**Crystals of space group I4/mmm compared by Debye temperature and mean nearest-neighbour distance**

Each row is one of 12 crystals of space group I4/mmm. The columns give Debye temperature and mean nearest-neighbour distance. Every value was calculated with PBE, using VASP.

```
crystal      elastic Debye temperature (K)  mean nearest-neighbour distance (Å)
Ti2N2O                              509.44                                 1.90
CrN                                 780.54                                 2.06
Fe                                  554.95                                 2.42
FeCo4                               466.41                                 2.46
Mn                                  491.72                                 2.51
SrGa2Pd2                            170.91                                 2.72
Sr4As2O                             293.99                                 2.76
TiAl2                               411.74                                 2.81
LiAl3                               520.36                                 2.85
Cs2Ca2BrCl5                         213.95                                 2.97
CsRb3I2Br2                          111.58                                 3.63
Sr5Ca3                              150.59                                 4.13
```

- No crystal here exceeds CrN in Debye temperature, at 780.54 K. None falls below CsRb3I2Br2, at 111.58 K.
- The mean nearest-neighbour distance and the Debye temperature tend to move in opposite directions. Crystals with a larger mean nearest-neighbour distance mostly have a lower Debye temperature.
- LiAl3 goes against this trend. Its mean nearest-neighbour distance is larger than that of FeCo4, 2.85 Å against 2.46 Å. Yet its Debye temperature is higher, 520.36 K against 466.41 K.
- A mean Debye temperature of 205.16 K holds for the 3 crystals that contain strontium. The remaining ones average 451.19 K.